**Calculated ionisation energy, electron affinity and minimum direct gap of films with (010) faces**

The table below lists the ionisation energy, electron affinity and minimum direct gap of 17 films with (010) faces, as calculated with PBE0@PBE in GPAW. All structures had first been relaxed with PBE, and the calculations were then done on them.

```
crystal          crystal structure    film  ionisation energy (eV)  electron affinity (eV)  minimum direct gap (eV)
Na2Te(010)                    Pnma   4.8 Å                    4.71                     1.6                      3.1
BaGa2As2(010)               P2_1/c  20.2 Å                    4.85                     3.1                      1.9
AlGaInAs3(010)                Imm2   6.2 Å                    5.76                     4.2                      2.2
AlGa4As5(010)                   Cm   8.2 Å                    5.81                     3.4                      2.6
Al2AsP(010)                     Cm  17.9 Å                    6.30                     3.9                      2.8
AlGa2P3(010)                  Imm2  11.7 Å                    6.30                     3.8                      3.2
MgZnCd2Te4(010)                 Cm   4.6 Å                    6.41                     2.8                      3.6
AlGa2P2N(010)                   Cm   3.7 Å                    6.75                     2.9                      4.2
Cd4SeS3(010)                    Cm   6.4 Å                    7.03                     3.5                      3.5
GaAlN2(010)                     Cm   6.3 Å                    7.15                     2.9                      4.2
Si2GeN4(010)                P2_1/m   6.0 Å                    7.41                     3.8                      3.6
HfSnO4(010)                 P2_1/m   5.2 Å                    7.79                     3.9                      3.9
SiO2(010)                       Cc  13.2 Å                    8.31                     4.0                      4.3
SnSiO4(010)                   Cmmm   9.8 Å                    8.73                     5.1                      3.7
YTaO4(010)                    C2/c  16.6 Å                    8.74                     2.5                      6.2
GeSnO4(010)                 P2_1/c   9.9 Å                    9.28                     6.1                      3.2
SiCO4(010)                      Cc   7.8 Å                   10.34                     1.8                      8.5
```

Looking down the column for ionisation energy, we find the highest value for SiCO4(010) (10.34 eV) and the lowest for Na2Te(010) (4.71 eV). On the whole, the ionisation energy is higher where the minimum direct gap is larger, though the tendency is not without exceptions.

Compare AlGa2P2N(010) with GeSnO4(010). The minimum direct gap of AlGa2P2N(010) is 4.2 eV, that of GeSnO4(010) 3.2 eV, and yet the ionisation energy of AlGa2P2N(010) (6.75 eV) is lower than that of GeSnO4(010) (9.28 eV). The mean ionisation energy is 8.87 eV for the 6 crystals that contain oxygen and 6.23 eV for the rest of the table.